**Maximum shift of a host atom, defect formation energy and outward shift of the neighbours of nitrogen vacancies**

Here we have 10 nitrogen vacancies, and the table gives their maximum shift of a host atom, defect formation energy and outward shift of the neighbours as we calculate them with PBE in VASP.

\begin{tabular}{lrrrrr}
\hline
crystal & crystal structure & defect & max. shift of a host atom (Å) & defect formation energy (eV) & mean outward shift of neighbours (Å) \\
\hline
AlGaInN3 & Cm & N vacancy (next to 1 Al, 2 Ga and 1 In), cell of 35 atoms & 0.73 & 2.76 & 0.101 \\
ScAl2InN4 & Pm & N vacancy (next to 1 Al, 2 In and 1 Sc), cell of 31 atoms & 0.43 & 2.45 & 0.013 \\
AlGaIn2N4 & Pm & N vacancy (next to 1 Ga and 3 In), cell of 31 atoms & 0.20 & 1.54 & -0.080 \\
InAlN2 & P3m1 & N vacancy (site 1 of 8), cell of 47 atoms & 0.17 & 4.38 & 0.106 \\
Sc6AlInN8 & Pmmm & N vacancy (next to 2 Al and 4 Sc), cell of 31 atoms & 0.12 & 3.20 & 0.086 \\
Nb2VN3 & P-6m2 & N vacancy (next to 3 Nb and 3 V), cell of 23 atoms & 0.07 & 3.97 & 0.029 \\
AlGa5N6 & Cm & N vacancy (site 2 of 6), cell of 35 atoms & 0.07 & 3.68 & -0.056 \\
ScAlN2 & R-3m & N vacancy (next to 6 Sc), cell of 31 atoms & 0.05 & 3.94 & 0.044 \\
HfN & NiAs type & N vacancy, −3\% biaxial strain in the (0001) plane, cell of 35 atoms & 0.03 & 0.11 & 0.019 \\
GaN & rock salt & N vacancy, cell of 31 atoms & 0.03 & 1.84 & 0.027 \\
\hline
\end{tabular}

The 5 crystals that contain indium have a mean maximum shift of a host atom of 0.33 Å, and the others have one of 0.05 Å. We find no clear link between maximum shift of a host atom and outward shift of the neighbours across this table.

We treat all defects as neutral, and we take their energies for atoms exchanged with the pure elements.